## Mean nearest-neighbour distance and surface energy for a set of films with (001) faces that contain silver

So far, 12 films with (001) faces that contain silver have been calculated with PBEsol in the unnamed plane-wave code, and their mean nearest-neighbour distance and surface energy are listed in the table.

```
crystal       crystal structure    film  mean nearest-neighbour distance (Å)  surface energy (J/m²)
KAgSiO3(001)               C2/c   5.0 Å                               1.8516                    0.1
AgIO4(001)               I4_1/a   8.8 Å                               1.8995                    0.2
LiAgF4(001)              P2_1/c   4.0 Å                               1.8703                    0.2
Ag2SeO4(001)               Fddd  15.7 Å                               1.8494                    0.4
Ag2CO3(001)              P2_1/m  14.8 Å                               1.5681                    0.4
In5Ag2(001)                C2/m  14.2 Å                               2.9192                    0.5
CuAgSn(001)              I4/mmm  13.3 Å                               2.6887                    0.9
Cu2AgSn(001)               Cmcm  11.0 Å                               2.6749                    1.0
Ag(001)                     fcc   8.1 Å                               2.8408                    1.1
AlAg8(001)               I4/mmm   4.1 Å                               2.7462                    1.2
Zr2Ag(001)               I4/mmm  17.9 Å                               2.9676                    2.4
ZrAg(001)                P4/nmm   6.5 Å                               2.8567                    2.6
```

Crystals with a higher surface energy mostly have a larger mean nearest-neighbour distance as well, though not in every case. For AlAg8(001) and In5Ag2(001), things go the other way: AlAg8(001) leads in surface energy with 1.2 J/m² against 0.5 J/m², but its mean nearest-neighbour distance is smaller, at 2.7462 Å compared with 2.9192 Å.

Among these crystals, ZrAg(001) has the highest surface energy (2.6 J/m²) and KAgSiO3(001) the lowest (0.1 J/m²). Taking the 4 crystals that contain oxygen separately, their mean surface energy is 0.3 J/m², and that of the others 1.2 J/m².